### On the density of states near the Fermi level and Fermi velocity of crystals of three elements

The table lists the density of states near the Fermi level and Fermi velocity of 10 crystals of three elements, calculated with PBE in VASP. Relaxation of the crystal structures had been done with PBEsol before the present calculations. Unlike the other columns, the mean atomic mass is taken from the formula, not from the calculations.

| crystal | structure | mean atomic mass (u) | DOS within 0.2 eV of the Fermi level (states/eV per atom) | mean Fermi velocity (×10⁵ m/s) |
|---|---|---|---|---|
| Mn2CoAu | P4/mmm | 91.44 | 0.5 | 4.950 |
| SiGeSn2 | R3m | 84.53 | 0.2 | 4.676 |
| NbGe2B | R3m | 62.24 | 0.3 | 6.650 |
| Al2CuAg | Pmm2 | 56.34 | 0.2 | 8.582 |
| In2NiAg | Heusler | 99.05 | 0.3 | 10.102 |
| TaVRu2 | P4/mmm | 108.51 | 1.0 | 3.512 |
| CoNiCu | Imm2 | 60.39 | 1.2 | 2.316 |
| TiVSi2 | Immm | 38.74 | 0.6 | 4.132 |
| WSiC2 | R3m | 58.99 | 0.4 | 3.392 |
| MnFeCo2 | Pmmm | 57.16 | 1.3 | 2.643 |

The Fermi velocity ranges from 2.316 ×10⁵ m/s for CoNiCu to 10.102 ×10⁵ m/s for In2NiAg. In most cases, where the Fermi velocity is higher, the density of states near the Fermi level is lower. The tendency does not hold for NbGe2B and SiGeSn2. Although NbGe2B has a higher Fermi velocity (6.650 ×10⁵ m/s, compared with 4.676 ×10⁵ m/s), its density of states near the Fermi level is higher: 0.3 states/eV per atom against 0.2 states/eV per atom.